**Calculated mean nearest-neighbour distance and band gap for films that contain oxygen**

Below are the mean nearest-neighbour distance and band gap of 15 films that contain oxygen. All values were calculated with PBEsol in VASP 6.6.1.

```
crystal          crystal structure                    film  mean nearest-neighbour distance (Å)  band gap (eV)
Mg4ZnO5(110)                  C2/m                   8.5 Å                                1.972          1.727
SiO2(001)                     C2/c                  10.3 Å                                1.586          1.926
HfWO4(100)                  P4/nmm                   5.3 Å                                2.053          0.000
RhO2(110)                   rutile                  12.7 Å                                1.935          0.000
Li3AlGa2O6(010)               C2/m                  13.0 Å                                1.949          2.767
Ce2ZrO6(10-10)               P-3m1                  13.0 Å                                2.160          1.810
MgO(110)                 rock salt                  14.9 Å                                2.063          2.167
Ru2SO3(100)                      –   9 Å, S at the surface                                1.970          0.000
RuWO4(010)                    Cmmm                   6.8 Å                                1.943          0.000
Ag2PdO2(010)                  Immm                   4.5 Å                                2.121          0.000
ZrSnO4(001)               I4_1/amd                   6.9 Å                                2.018          0.000
TaWO4(010)                    Cmmm                  10.6 Å                                1.967          0.000
Zr3Hf2O10(100)                   –  9 Å, Hf at the surface                                2.046          3.235
Cs2O(11-20)                   R-3m                   8.3 Å                                2.627          0.830
ZnSn2O5(001)                  Cmcm                  10.3 Å                                1.990          0.810
```

Comparing the band gap with the mean nearest-neighbour distance across the table reveals no clear pattern. Grouping the crystals shows that the 3 which contain tungsten reach a mean band gap of 0.000 eV, against 1.273 eV for the others.